## Computed elastic constant C12, volume per atom and elastic constant C44 for crystals that contain erbium

The table below gives the elastic constant C12, volume per atom and elastic constant C44 for 10 crystals that contain erbium, all of them calculated with MACE-MPA-0 in MACE.

```
crystal	structure	C12 (GPa)	volume per atom (Å³)	C44 (GPa)
ErNbO2	R-3m	174.5	12.281	131
LaErO3	P3m1	137.5	15.058	53
ErNbC2	R-3m	124.4	13.118	138
ErCoAgB2	I-4m2	115.8	12.517	4
ErCo4Si	P-6m2	113.8	13.639	71
ErNiRuSi2	I-4m2	95.5	15.728	72
ErBi2ClO4	P4/mmm	86.2	17.091	13
ErFeNiSi2	I-4m2	63.2	14.813	79
ErNiCuSi2	I-4m2	60.3	15.324	78
ErAlAu	half-Heusler	55.1	23.810	19
```

The calculated volume per atom is smallest for ErNbO2, with 12.281 Å³, and largest for ErAlAu, with 23.810 Å³. Crystals with a larger volume per atom tend to have a lower elastic constant C12, although the trend is not strict. An exception is LaErO3: its volume per atom of 15.058 Å³ is larger than that of ErCoAgB2 (12.517 Å³), but its elastic constant C12 is higher, 137.5 GPa compared with 115.8 GPa. The crystals LaErO3 and ErNiCuSi2 have nearly the same volume per atom, 15.058 Å³ and 15.324 Å³, yet their elastic constants C12 differ clearly, 137.5 GPa against 60.3 GPa.